Scope: 10 films that contain niobium. Quantities: work function and density of states near the Fermi level. All were calculated with LDA in SIESTA. Geometry relaxation was done with a different method, PBEsol, before these calculations.

```
crystal         crystal structure                    film  work function (eV)  DOS within 0.2 eV of the Fermi level (states/eV per atom)
Nb2SbAsP2(100)                  –  8 Å, Sb at the surface               3.966                                                       0.47
Nb2SiAsP2(100)                  –  8 Å, Si at the surface               4.084                                                       0.46
TiNbSi4(100)                 Pmma                   3.6 Å               4.403                                                       0.72
Nb2WMo2(10-11)               R-3m                  11.3 Å               3.227                                                       0.77
NbWO4(010)                   Cmmm                  14.1 Å               5.227                                                       0.49
NbMnP(010)                   Pnma                   3.6 Å               4.290                                                       0.98
TaNbN2(11-20)               P-6m2                   5.9 Å               3.848                                                       0.64
Ti4NbN5(001)                 Immm                  15.0 Å               3.139                                                       0.42
NbVO4(100)                P-42_1m                   4.7 Å               5.242                                                       0.50
NbGe2(0001)                P6_222                   6.8 Å               4.275                                                       0.81
```

There is no clear trend between the density of states near the Fermi level and the work function here. The work function ranges from 3.139 eV for Ti4NbN5(001) to 5.242 eV for NbVO4(100).